### Log entry: effective electron mass and volume per atom of crystals of three elements

I calculated the effective electron mass and volume per atom of 13 crystals of three elements with revTPSS in VASP 6.6.1, and the table below lists the results.

```
crystal                electron mass (mₑ)  volume per atom (Å³)
SnSiO4 (Pmmm)                        0.24                10.320
ZrTi3O8 (Immm)                       1.02                11.208
Al5InN6 (Cm)                         0.26                11.300
Ca2Ta2O7 (Fd-3m)                     0.71                13.102
NbCoGe (half-Heusler)                1.60                14.867
NbFeAs (half-Heusler)                0.30                15.095
ScInN2 (P3m1)                        0.17                15.165
Rb3NbO8 (I-42m)                      2.56                17.444
NbCu3S4 (P-43m)                      1.26                20.507
Na3TaS4 (I-43m)                      1.24                22.751
AlIn4P5 (I-4m2)                      0.09                24.730
CsLuS2 (R-3m)                        0.40                25.504
NbTl3Se4 (I-43m)                     1.27                30.541
```

Rb3NbO8 has the largest effective electron mass in the table (2.56 mₑ), and AlIn4P5 has the smallest effective electron mass (0.09 mₑ). The volume per atom does not follow the effective electron mass in any obvious way here. Similar effective electron mass, different volume per atom: NbCu3S4 has 1.26 mₑ and 20.507 Å³, NbTl3Se4 has 1.27 mₑ and 30.541 Å³. Mean effective electron mass: 0.17 mₑ over the 3 crystals that contain indium, 1.06 mₑ over all others.